# Band gap, elastic constant C12, elastic constant C13 and volume per atom of crystals that contain oxygen

The following table gives calculated values of band gap, elastic constant C12, elastic constant C13 and volume per atom for 10 crystals that contain oxygen. All values were obtained with r2SCAN in VASP.

| crystal | band gap (eV) | C12 (GPa) | C13 (GPa) | volume per atom (Å³) |
|---|---|---|---|---|
| WO3 (R-3c) | 1.35 | -67 | 35.0 | 13.14 |
| CaTeO4 (I4_1/a) | 2.93 | 74 | 45.0 | 13.20 |
| InAgO (P4/mmm) | 0.00 | 79 | 51.7 | 17.41 |
| TiPbBi2O6 (R3) | 2.32 | 145 | 56.9 | 14.94 |
| SrPd2O6 (P-31m) | 0.00 | 109 | 67.5 | 13.87 |
| GaInCu2O4 (P-3m1) | 0.79 | 92 | 110.7 | 12.35 |
| AgO (P4_2/mmc) | 0.00 | 84 | 116.5 | 14.52 |
| AlGaO3 (R3c) | 4.74 | 177 | 128.9 | 9.07 |
| CuO (wurtzite) | 0.00 | 131 | 141.9 | 11.13 |
| CoPdO2 (R-3m) | 0.00 | 138 | 142.8 | 10.27 |

As a rule, though with some exceptions, the crystals with a higher elastic constant C13 are also those with a higher elastic constant C12. One departure concerns AgO and TiPbBi2O6. With an elastic constant C13 of 116.5 GPa, AgO exceeds TiPbBi2O6 (56.9 GPa), while its elastic constant C12, at 84 GPa, is lower than that of TiPbBi2O6, at 145 GPa. The elastic constant C12 is highest for AlGaO3, at 177 GPa, and lowest for WO3, at -67 GPa.